Below are volume per atom, formation energy and minimum direct gap for 7 crystals of space group Pm-3m. The values were computed with r2SCAN, using the unnamed plane-wave code.

```
crystal  volume per atom (Å³)  formation energy (eV/atom)  minimum direct gap (eV)
Zr3HfO8                 10.93                      -3.698                    3.878
BaSr3O4                 18.32                      -2.882                    2.932
Sc3InN4                 11.72                      -1.585                    1.112
Zr3SnO8                 10.98                      -3.138                    1.044
Sc3AlN4                 10.73                      -1.878                    0.807
Ca3GeS                  28.64                      -1.095                    0.299
Sr3BiAs                 40.07                      -1.081                    0.214
```

Volume per atom ranges from 10.73 Å³ for Sc3AlN4 to 40.07 Å³ for Sr3BiAs. The table shows a tendency toward a higher formation energy in crystals with a larger volume per atom. The tendency does not hold for Zr3SnO8 and Sc3AlN4. Although the volume per atom of Zr3SnO8 (10.98 Å³) is larger than that of Sc3AlN4 (10.73 Å³), its formation energy (-3.138 eV/atom) is lower than that of Sc3AlN4 (-1.878 eV/atom). Similar volume per atom, different formation energy: Zr3HfO8 (10.93 Å³, -3.698 eV/atom) and Sc3AlN4 (10.73 Å³, -1.878 eV/atom).